**A table of density, density of states near the Fermi level and volume per atom for crystals of space group I4/mmm**

The density, density of states near the Fermi level and volume per atom shown for these 10 crystals of space group I4/mmm are calculated values, obtained with SCAN in GPAW 26.7.0.

| crystal | density (g/cm³) | DOS within 0.2 eV of the Fermi level (states/eV per atom) | volume per atom (Å³) |
|---|---|---|---|
| Sn | 7.3 | 0.51 | 26.945 |
| SrLi2Ga2 | 3.6 | 0.29 | 21.967 |
| BaRu2As2 | 7.6 | 0.34 | 21.359 |
| TiAl4Cu | 3.3 | 0.83 | 18.365 |
| Ga | 6.7 | 0.35 | 17.406 |
| Al4CuW | 5.7 | 0.14 | 17.338 |
| Al4CuMo | 4.3 | 0.15 | 17.318 |
| TaAl3 | 7.0 | 0.13 | 15.512 |
| MoSi2 | 6.3 | 0.06 | 13.335 |
| Al2CoRu | 7.3 | 0.32 | 12.236 |

The highest density in the table belongs to BaRu2As2, at 7.6 g/cm³, and the lowest density to TiAl4Cu, at 3.3 g/cm³. In this table, density and density of states near the Fermi level show no clear relation. Averaged over the 3 crystals that contain copper, the density comes to 4.4 g/cm³. For the others it is 6.5 g/cm³.